The densities of states near the Fermi level of 8 crystals of space group Cmc2_1 follow. They were calculated with VASP 6.6.1, using PBEsol. Unlike the other columns, the mean atomic mass follows from the formula.

```
crystal  DOS within 0.2 eV of the Fermi level (states/eV per atom)  mean atomic mass (u)
LiSnSb                                                       0.297                  82.5
WSbP                                                         0.260                 112.2
MoSbP                                                        0.220                  82.9
WAs2                                                         0.212                 111.2
MoCS                                                         0.202                  46.7
WP2                                                          0.181                  81.9
MoP2                                                         0.165                  52.6
NbVN2                                                        0.149                  43.0
```

Of all entries, LiSnSb has the highest density of states near the Fermi level: 0.297 states/eV per atom. At the other end is NbVN2, with 0.149 states/eV per atom. There is a positive tendency. Where the mean atomic mass is higher, the density of states near the Fermi level is mostly higher too.

Compare WAs2 and LiSnSb. The mean atomic mass of WAs2 is higher: 111.2 u against 82.5 u. But its density of states near the Fermi level is lower: 0.212 states/eV per atom against 0.297 states/eV per atom. The mean density of states near the Fermi level is 0.259 states/eV per atom for the 3 crystals that contain antimony, and 0.182 states/eV per atom for the rest. The mean atomic mass is almost equal for LiSnSb (82.5 u) and MoSbP (82.9 u). The density of states near the Fermi level is not: 0.297 states/eV per atom against 0.220 states/eV per atom.